The table below lists the substitution energy and distance to the site's neighbours of 13 bromine-doped crystals, calculated with rVV10 in the unnamed plane-wave code.

| crystal | crystal structure | defect | substitution energy (eV) | mean distance to neighbours (Å) |
|---|---|---|---|---|
| Sb8Se3 | R-3m | Br-doped, cell of 33 atoms | -0.3 | 3.142 |
| AuSe | C2/m | Br-doped, cell of 24 atoms | 0.0 | 2.653 |
| TaS2 | R3m | Br-doped, cell of 24 atoms | -0.1 | 2.740 |
| Bi2Te2S | R-3m | Br-doped, cell of 35 atoms | -0.5 | 3.140 |
| BeCl2 | Ibam | Br-doped, cell of 30 atoms | 0.6 | 2.203 |
| ZrI2Cl2 | P2/c | Br-doped, cell of 30 atoms | 0.4 | 2.760 |
| SnPbTeSe2 | R3m | Br-doped, cell of 35 atoms | -1.5 | 3.234 |
| PdSe2 | Pa-3 | Br-doped, cell of 24 atoms | 0.0 | 2.812 |
| Bi3Se4 | R-3m | Br-doped, cell of 28 atoms | 0.0 | 3.234 |
| PdS2 | Pbca | Br-doped, cell of 24 atoms | 0.8 | 2.663 |
| WMoTe2S2 | P-6m2 | Br-doped, −1.6% biaxial strain in the (0001) plane, cell of 24 atoms | 1.2 | 2.705 |
| TiS2 | CdI2 type | Br-doped, cell of 27 atoms | -0.4 | 2.717 |
| GeSnBi4Te8 | C2/m | Br-doped, cell of 28 atoms | -0.5 | 3.147 |

The mean distance to the site's neighbours is 3.174 Å among the 3 crystals that contain bismuth and 2.763 Å among the rest. There is a broad tendency for a higher substitution energy to go with a smaller distance to the site's neighbours. Compare Br-doped Bi3Se4 with Br-doped TiS2: the former has the higher substitution energy, at 0.0 eV against -0.4 eV, but its distance to the site's neighbours of 3.234 Å is larger than the 2.717 Å of Br-doped TiS2. The energies below are for neutral defects, taking the pure elements as the source and sink of the exchanged atoms.